For 10 crystals that contain magnesium, the table reports the band gaps as calculated with PBE in CP2K 2026.2. The crystal structures come from an earlier relaxation with a different method, PBEsol. The mean atomic mass does not come from the calculations. It follows from the formula.

```
crystal       structure  mean atomic mass (u)  band gap (eV)
Mg2CdWTe6          Imm2                   111          0.000
MgTi4CdO8         F-43m                    33          0.000
CaMg2          P6_3/mmc                    30          0.000
Li2Mg3Au          P-3m1                    47          0.000
MgCo            WC type                    42          0.000
Mg4SiGe            R-3m                    33          0.154
Mg2Zn2SiGeO8       Imm2                    29          2.490
MgZnGa4O8         F-43m                    35          2.868
Mg3ZnO4            Cmmm                    25          3.408
MgGeO3              R-3                    29          3.852
```

The 5 crystals that contain oxygen have a mean band gap of 2.524 eV, the others a mean of 0.031 eV. Crystals with a higher mean atomic mass tend to have a smaller band gap, though not in every case. MgZnGa4O8 runs against this trend. Its mean atomic mass is higher than that of CaMg2 (35 u against 30 u), yet its band gap is larger (2.868 eV against 0.000 eV).